# Calculated mean nearest-neighbour distance, Young's modulus and Debye temperature of crystals that contain magnesium

This table collects calculated mean nearest-neighbour distance, Young's modulus and Debye temperature for 14 crystals that contain magnesium. All values come from PET-OMAD-S calculations carried out in UPET 0.3.1.

| crystal | structure | mean nearest-neighbour distance (Å) | Young's modulus (GPa) | elastic Debye temperature (K) |
|---|---|---|---|---|
| LuMg | CsCl type | 3.173 | 61 | 213.60 |
| Mg7Zn | P-6m2 | 3.067 | 51 | 350.94 |
| Mg4GeSn | P4/mmm | 2.811 | 70 | 332.16 |
| Ca2Mg4Te3S3 | C2/m | 2.712 | 65 | 301.25 |
| Li4Mg4BiAs3 | P-43m | 2.709 | 72 | 337.82 |
| Mg3Sb2P4 | P-43m | 2.631 | 21 | 174.07 |
| MgS | NiAs type | 2.597 | 105 | 506.15 |
| Mg2CdSeS2 | Cmc2_1 | 2.479 | 43 | 247.33 |
| Mg5ZnSeS5 | P2 | 2.411 | 49 | 311.04 |
| Mg4SeO3 | Pm-3m | 2.326 | 184 | 639.79 |
| MgMoN2 | P-6m2 | 2.105 | 252 | 610.38 |
| Mg2TiSnO6 | R3 | 1.973 | 199 | 604.13 |
| MgZrH6 | R-3m | 1.955 | 146 | 692.99 |
| Mg2TiSiO6 | R3 | 1.857 | 250 | 789.59 |

The Debye temperature ranges from 174.07 K for Mg3Sb2P4 to 789.59 K for Mg2TiSiO6. There is a general tendency for the Debye temperature to be higher in crystals with a higher Young's modulus. One exception is LuMg: its Young's modulus of 61 GPa is higher than the 49 GPa of Mg5ZnSeS5, but its Debye temperature, 213.60 K, is lower than that of Mg5ZnSeS5, 311.04 K. A further exception is found in Mg4GeSn and Mg7Zn. Although the Young's modulus of Mg4GeSn is higher, at 70 GPa compared with 51 GPa, its Debye temperature (332.16 K) is lower than that of Mg7Zn (350.94 K).